Poisson's ratio, elastic constant C12, volume per atom and elastic constant C33 of crystals of space group R3

Below are Poisson's ratio, elastic constant C12, volume per atom and elastic constant C33 of 8 crystals of space group R3. The values come from PBE+D3(BJ) calculations run in GPAW.

```
crystal,Poisson's ratio,C12 (GPa),volume per atom (Å³),C33 (GPa)
TiPbCl6,0.3212,16.55,27.201,21
SnPbI6,0.2990,7.81,40.831,20
YScCl6,0.2925,18.31,27.468,21
TiPbBr6,0.2909,12.82,31.713,20
HfCdCl6,0.2820,14.13,26.734,21
ZnGeBr6,0.2706,17.65,27.630,22
TiPbI6,0.2548,9.13,38.314,23
BiSbI6,0.2542,7.86,41.283,19
```

- At the top of the volume per atom range is BiSbI6 with 41.283 Å³. At the bottom is HfCdCl6 with 26.734 Å³.
- The table shows volume per atom falling as elastic constant C12 rises. Crystals with a higher elastic constant C12 mostly have a smaller volume per atom.
- The tendency does not hold for YScCl6 and HfCdCl6. Despite a higher elastic constant C12 (18.31 GPa against 14.13 GPa), YScCl6 has a larger volume per atom, 27.468 Å³ against 26.734 Å³.
- Averaged over the 3 crystals that contain iodine, volume per atom is 40.143 Å³. Over the remaining crystals it is 28.149 Å³.
- In the series TiPbCl6 27.201 Å³, TiPbBr6 31.713 Å³, TiPbI6 38.314 Å³, each step down the group gives a higher value of volume per atom.